Using VASP at the PBEsol level, I obtained the volume per atom and density of states near the Fermi level for 17 crystals that contain copper, as tabulated below. The column of mean atomic masses reflects only the composition given by each formula, not the calculations.

\begin{tabular}{lrrr}
\hline
crystal & volume per atom (Å³) & mean atomic mass (u) & DOS within 0.2 eV of the Fermi level (states/eV per atom) \\
\hline
CuAu2Sn (P-6m2) & 19.329 & 144.05 & 0.3 \\
TaCu (R-3m) & 15.061 & 122.25 & 0.8 \\
In4Cu (I4\_1/a) & 22.402 & 104.57 & 0.4 \\
TaCuSe3 (Amm2) & 19.927 & 96.28 & 0.5 \\
CuRhSbAs (P3m1) & 17.455 & 90.78 & 0.6 \\
InCu (P3m1) & 17.942 & 89.18 & 0.4 \\
Ti2CuSb3 (P-4m2) & 19.164 & 87.43 & 0.8 \\
In2Ni3Cu3Sb2 (Pmm2) & 15.937 & 83.99 & 0.4 \\
Zr2Cu (I4/mmm) & 18.720 & 82.00 & 0.6 \\
Ba2CuS3 (P-6) & 33.877 & 72.40 & 1.0 \\
Ni3Cu (Cmmm) & 10.578 & 59.91 & 1.3 \\
MnFeNi3Cu3 (P-4m2) & 11.198 & 59.69 & 1.0 \\
FeCuSi2 (Pmn2\_1) & 12.182 & 43.89 & 0.3 \\
Al5CoNi3Cu (P4mm) & 11.867 & 43.35 & 0.4 \\
LiCu2P2 (I4/mmm) & 13.928 & 39.20 & 0.2 \\
Al7Cu (Pmmm) & 15.475 & 31.55 & 0.4 \\
Sc2CuO4 (I4/mmm) & 10.493 & 31.06 & 0.1 \\
\hline
\end{tabular}

Crystals with a higher mean atomic mass tend to have a larger volume per atom as well. An exception is found for TaCu and Ba2CuS3: the mean atomic mass of TaCu is higher (122.25 u against 72.40 u), yet its volume per atom is smaller (15.061 Å³ against 33.877 Å³). At the upper end of the volume per atom values lies Ba2CuS3 with 33.877 Å³. At the lower end lies Sc2CuO4 with 10.493 Å³.